Table of calculated maximum zone-centre phonon frequency without LO shift, mean nearest-neighbour distance, minimum optical phonon frequency and elastic constant C13 for crystals of space group P4/mmm

For 10 crystals of space group P4/mmm, the maximum zone-centre phonon frequency without LO shift, mean nearest-neighbour distance, minimum optical phonon frequency and elastic constant C13 given in the table were obtained from PET-OMat-S calculations performed with UPET 0.3.1.

| crystal | max. phonon at Γ, no LO shift (cm⁻¹) | mean nearest-neighbour distance (Å) | min. optical phonon at Γ (cm⁻¹) | C13 (GPa) |
|---|---|---|---|---|
| HfSiN2 | 498.43 | 2.2383 | -392 | 103 |
| Sr2HfCrO6 | 754.78 | 2.1178 | -124 | 79 |
| ReW2O9 | 906.64 | 1.9135 | 49 | 39 |
| Mg4P2Se | 314.94 | 2.6310 | 53 | 24 |
| CoNi2Pt3 | 234.49 | 2.6395 | 65 | 150 |
| Fe2Pd9Pt | 211.41 | 2.7176 | 69 | 125 |
| Ta3AlRu2 | 285.38 | 2.7604 | 76 | 142 |
| CoNi9Pt2 | 268.41 | 2.5102 | 83 | 166 |
| TiTaCo2 | 269.70 | 2.5580 | 111 | 155 |
| Mn2GaFeC | 678.76 | 2.0488 | 153 | 60 |

The highest elastic constant C13 in the table is found for CoNi9Pt2, at 166 GPa, and the lowest for Mg4P2Se, at 24 GPa. The maximum zone-centre phonon frequency without LO shift tends to decrease as the elastic constant C13 increases, so that crystals whose elastic constant C13 is higher mostly show a lower maximum zone-centre phonon frequency without LO shift. For Sr2HfCrO6 and Mg4P2Se the tendency does not hold. With 79 GPa, the elastic constant C13 of Sr2HfCrO6 is higher than the 24 GPa of Mg4P2Se, yet its maximum zone-centre phonon frequency without LO shift, 754.78 cm⁻¹, is higher than 314.94 cm⁻¹. Another case of this kind is TiTaCo2, whose elastic constant C13 of 155 GPa exceeds the 125 GPa of Fe2Pd9Pt, yet whose maximum zone-centre phonon frequency without LO shift of 269.70 cm⁻¹ is higher than the corresponding 211.41 cm⁻¹. The 3 crystals that contain cobalt have a mean elastic constant C13 of 157 GPa, while the remaining ones average 82 GPa. Negative entries among the phonon frequencies in this table stand for imaginary modes, and their presence means that the corresponding structure is unstable in this form.